### Table of elastic constant C13, heat capacity at 300 K and Grüneisen parameter for crystals that contain phosphorus

Calculations with PET-OMAD-S in UPET gave the elastic constant C13, heat capacity at 300 K and Grüneisen parameter of 14 crystals that contain phosphorus shown in the table.

| crystal | structure | C13 (GPa) | isobaric heat capacity at 300 K (J/(K·mol of atoms)) | Grüneisen parameter at 300 K |
|---|---|---|---|---|
| GaAlP2 | P3m1 | 39.11 | 21.4 | 0.571 |
| NaZnP | P4/nmm | 23.27 | 24.3 | 1.700 |
| In2AsP | P3m1 | 34.01 | 23.3 | 0.651 |
| In4BiP3 | I-42m | 41.93 | 23.3 | 0.509 |
| AlGa2AsP2 | I-4m2 | 55.99 | 22.1 | 0.614 |
| TaP | I4_1md | 138.03 | 21.8 | 1.510 |
| InBP2 | P3m1 | 61.02 | 20.3 | 0.624 |
| Ga2BP3 | P3m1 | 50.67 | 20.4 | 0.620 |
| In2AsP | I-42d | 47.34 | 23.3 | 0.469 |
| NaCaP | P-62m | 22.15 | 24.0 | 1.611 |
| BaRh2P2 | I4/mmm | 48.02 | 23.0 | 1.080 |
| YRu2P2 | I4/mmm | 95.12 | 22.5 | 1.930 |
| Ga2AsP | P3m1 | 29.64 | 22.8 | 0.784 |
| Al3InP4 | P-4m2 | 60.79 | 21.3 | 0.460 |

Elastic constant C13: maximum 138.03 GPa for TaP, minimum 22.15 GPa for NaCaP. Crystals with a higher elastic constant C13 tend to have a lower heat capacity at 300 K. YRu2P2 and Ga2BP3 do not follow this tendency. The elastic constant C13 of YRu2P2 is higher (95.12 GPa vs. 50.67 GPa), yet its heat capacity at 300 K is higher than that of Ga2BP3 (22.5 J/(K·mol of atoms) vs. 20.4 J/(K·mol of atoms)). Another case: In4BiP3 has a higher elastic constant C13 than Ga2AsP (41.93 GPa vs. 29.64 GPa), while the heat capacity at 300 K of In4BiP3 (23.3 J/(K·mol of atoms)) is higher than that of Ga2AsP (22.8 J/(K·mol of atoms)).